### Overview of band gaps for crystals that contain oxygen

For 13 crystals that contain oxygen, the table lists band gaps. These are calculated values, obtained with WC in GPAW 26.7.0. For the geometries, I used structures that had been relaxed with PBE beforehand. Just to be clear, the mean atomic masses are not computed results but are simply derived from the formulae.

| crystal | mean atomic mass (u) | band gap (eV) |
|---|---|---|
| ZrWO2 (P-6) | 76.77 | 0.00 |
| Ba4ZrHf2SnO12 (I4/mmm) | 65.41 | 3.66 |
| ZrTiPb2O6 (P4/mmm) | 64.95 | 1.65 |
| Ta2O5 (Cmmm) | 63.13 | 2.08 |
| LaTiSeO2 (P4/mmm) | 59.55 | 0.00 |
| ScAlBi2O6 (R3) | 58.59 | 3.03 |
| Sr2NbBiO6 (P4/mmm) | 57.31 | 0.00 |
| Ba3HfTi2O9 (P-3m1) | 55.35 | 2.08 |
| Sr2HfTiO6 (P4/mmm) | 49.76 | 2.37 |
| Zn3CdO4 (Cm) | 46.57 | 0.22 |
| Sr3HfTi2O9 (P-3m1) | 45.41 | 2.17 |
| MgCuO2 (P-6m2) | 29.96 | 0.00 |
| SiGeO4 (P2/c) | 27.45 | 2.84 |

Comparing band gap with mean atomic mass across these crystals, I find no recognisable pattern. With a mean atomic mass of 65.41 u, Ba4ZrHf2SnO12 is very close to ZrTiPb2O6 at 64.95 u. Their band gap is another matter, at 3.66 eV and 1.65 eV respectively.